**Crystals that contain antimony and their band gap, mean nearest-neighbour distance and bulk modulus**

The table that follows gathers 11 crystals that contain antimony together with their band gap, mean nearest-neighbour distance and bulk modulus. The values are not measured but calculated, with AM05 as implemented in VASP 6.6.1.

```
crystal                band gap (eV)  mean nearest-neighbour distance (Å)  bulk modulus (GPa)
KLi2Sb (Heusler)                1.45                               3.1021               25.07
B4SbAs3 (P-43m)                 0.94                               2.1063              128.31
B2SbAs (P-4m2)                  0.77                               2.1399              119.14
B4Sb3As (P-43m)                 0.76                               2.1694              111.61
BSb (zinc blende)               0.70                               2.2657              105.21
GaSb (wurtzite)                 0.00                               2.6489               46.15
KAg2Sb (Heusler)                0.00                               3.0951               45.15
MgAuSb (half-Heusler)           0.00                               2.7926               79.00
In4Sb3P (P-43m)                 0.00                               2.6904               45.14
In3Sb2P (Imm2)                  0.00                               2.6502               46.61
GaSb (rock salt)                0.00                               2.8460               64.86
```

By and large, mean nearest-neighbour distance and bulk modulus run against each other in this table. I note an exception in MgAuSb and GaSb (wurtzite). Although MgAuSb has a larger mean nearest-neighbour distance (2.7926 Å) than GaSb (wurtzite) (2.6489 Å), its bulk modulus of 79.00 GPa is higher than the 46.15 GPa found for GaSb (wurtzite).